The table below lists the outward shift of the neighbours and maximum shift of a host atom of 16 zinc vacancies in crystals that contain sulfur, as calculated with Stillinger-Weber in LAMMPS 22 Jul 2025.

```
crystal,crystal structure,defect,mean outward shift of neighbours (Å),max. shift of a host atom (Å)
Zn6SeS5,P3m1,"Zn vacancy (site 2 of 6), cell of 35 atoms",-0.21,0.303
Zn5TeSe3S,Imm2,"Zn vacancy (site 2 of 5), cell of 29 atoms",-0.08,0.318
Zn3Cd2Te2S3,R3m,"Zn vacancy (site 2 of 3), cell of 29 atoms",-0.18,0.754
Zn6Te2Se3S,P3m1,"Zn vacancy (site 5 of 6), cell of 35 atoms",0.16,0.192
Zn6TeSe3S2,P3m1,"Zn vacancy (site 5 of 6), cell of 35 atoms",-0.21,0.295
Zn4Te2SeS,Amm2,"Zn vacancy (next to 2 S and 2 Te), cell of 31 atoms",-0.03,0.274
Zn3CdSe2S2,P3m1,"Zn vacancy (next to 4 Se), cell of 31 atoms",-0.36,0.374
Zn7HgTe2S6,P3m1,"Zn vacancy (site 1 of 7), cell of 47 atoms",0.10,0.148
Zn2SeS,Cm,"Zn vacancy (site 2 of 6), cell of 23 atoms",-0.33,0.362
ZnCdSeS,R3m,"Zn vacancy, cell of 27 atoms",0.04,0.055
Zn2Cd2TeS3,Pmm2,"Zn vacancy (next to 2 S and 2 Te), cell of 31 atoms",-0.10,0.312
Zn3Cd2S5,R3m,"Zn vacancy (site 3 of 3), cell of 29 atoms",-0.32,0.341
Zn3HgS4,Pm,"Zn vacancy (site 3 of 3), +2% biaxial strain in the (010) plane, cell of 31 atoms",-0.34,0.347
ZnS,wurtzite,"Zn vacancy, −0.5% biaxial strain in the (0001) plane, cell of 35 atoms",-0.32,0.328
Zn5CdS6,P3m1,"Zn vacancy (site 2 of 5), cell of 35 atoms",-0.33,0.347
Zn2Cd2SeS3,P3m1,"Zn vacancy (next to 3 S and 1 Se), cell of 31 atoms",0.13,0.193
```

For most entries, a larger maximum shift of a host atom is accompanied by a smaller outward shift of the neighbours. The Zn vacancy in Zn3Cd2Te2S3 and the Zn vacancy in Zn3Cd2S5 run against this tendency. Although the Zn vacancy in Zn3Cd2Te2S3 has the larger maximum shift of a host atom (0.754 Å, compared with 0.341 Å for the Zn vacancy in Zn3Cd2S5), its outward shift of the neighbours of −0.18 Å is larger than the −0.32 Å of the Zn vacancy in Zn3Cd2S5. The smallest maximum shift of a host atom is obtained for the Zn vacancy in ZnCdSeS, with 0.055 Å, and the largest for the Zn vacancy in Zn3Cd2Te2S3, with 0.754 Å.